**Calculated transverse speed of sound, lattice parameter a and density across crystals with the rock-salt structure**

The table lists the transverse speed of sound, lattice parameter a and density of 17 crystals with the rock-salt structure, which we calculate with MACE-MPA-0 in MACE.

| crystal | transverse speed of sound (km/s) | a (Å) | density (g/cm³) |
|---|---|---|---|
| TiC | 6.46 | 4.33 | 4.9 |
| YN | 4.58 | 4.92 | 5.8 |
| SrO | 3.40 | 5.20 | 4.9 |
| HfN | 3.06 | 4.53 | 13.7 |
| LaO | 2.88 | 5.10 | 7.8 |
| CeO | 2.88 | 4.99 | 8.4 |
| SnN | 2.81 | 4.91 | 7.5 |
| CeS | 2.67 | 5.70 | 6.2 |
| GeO | 2.64 | 4.79 | 5.4 |
| PaN | 2.49 | 4.96 | 13.4 |
| NdS | 2.47 | 5.75 | 6.1 |
| YSb | 2.47 | 6.22 | 5.8 |
| ThC | 2.47 | 5.34 | 10.6 |
| LuS | 2.34 | 5.40 | 8.7 |
| LaSe | 2.26 | 6.10 | 6.4 |
| LiBr | 2.16 | 5.53 | 3.4 |
| AuS | 1.55 | 5.27 | 10.4 |

A higher transverse speed of sound tends to go with a smaller lattice parameter a in this set. SrO and GeO run against this tendency: SrO has the higher transverse speed of sound of the two (3.40 km/s against 2.64 km/s), yet its lattice parameter a, 5.20 Å, is larger than that of GeO, 4.79 Å.